## Calculated shear modulus, bulk modulus, longitudinal speed of sound and Poisson's ratio of crystals of space group Pmm2

These are calculated values, not measured ones: shear modulus, bulk modulus, longitudinal speed of sound and Poisson's ratio for 7 crystals of space group Pmm2, computed with PET-OMat-S using UPET.

\begin{tabular}{lrrrr}
\hline
crystal & shear modulus (GPa) & bulk modulus (GPa) & longitudinal speed of sound (km/s) & Poisson's ratio \\
\hline
W3Mo5N8 & 204 & 367 & 7.4 & 0.266 \\
Al4NiRhRu2 & 108 & 184 & 6.6 & 0.255 \\
Ni5PdSn2 & 51 & 160 & 4.8 & 0.356 \\
Mn2FeCo & 131 & 180 & 6.3 & 0.207 \\
Co3Ni2Pt3 & 88 & 168 & 4.5 & 0.277 \\
MnFe2Ni4Pt & 75 & 155 & 5.0 & 0.292 \\
NiCuIrRu & 110 & 230 & 5.3 & 0.293 \\
\hline
\end{tabular}

There is a tendency for the bulk modulus to be higher where the shear modulus is higher. An exception to this is Mn2FeCo compared with Al4NiRhRu2. Its shear modulus is higher (131 GPa against 108 GPa), and still its bulk modulus (180 GPa) is lower than that of Al4NiRhRu2 (184 GPa). MnFe2Ni4Pt sits at the low end with a bulk modulus of 155 GPa, and W3Mo5N8 at the high end with 367 GPa.